For 13 crystals that contain cadmium the table gives Poisson's ratio and mean nearest-neighbour distance. The numbers were calculated with PET-MAD-S 1.6, run in UPET. Keep in mind that these calculations say nothing about whether each crystal can be made. Some are known only on paper.

| crystal | structure | Poisson's ratio | mean nearest-neighbour distance (Å) |
|---|---|---|---|
| Cd4SeS3 | P3m1 | 0.3795 | 2.5582 |
| K2ZnCdSb2 | P-6m2 | 0.2046 | 3.0475 |
| Ga3InCd2S8 | C2 | 0.2902 | 2.3185 |
| Cd2Si2Sb3P | C2 | 0.2913 | 2.4733 |
| Li4CdP2 | R-3m | 0.2136 | 2.4908 |
| CdHgTeSe | R3m | 0.3666 | 2.7244 |
| Ba2Cd2BiAsF2 | P4mm | 0.2713 | 2.7489 |
| Ba2CdSe2F2 | P-4m2 | 0.2702 | 2.6626 |
| MgCd3Se2S2 | P3m1 | 0.3588 | 2.5482 |
| Lu2ScCd9 | P-3m1 | 0.3325 | 3.1283 |
| Cd6Hg2Te6SeS | R3m | 0.3528 | 2.7166 |
| Cd3Te2Se | Imm2 | 0.3543 | 2.7244 |
| Na2CdSiS4 | I-42m | 0.4013 | 2.3344 |

Knowing the Poisson's ratio here tells you little about the mean nearest-neighbour distance. Lu2ScCd9 has the largest mean nearest-neighbour distance in the table, 3.1283 Å, while Ga3InCd2S8 has the smallest, 2.3185 Å.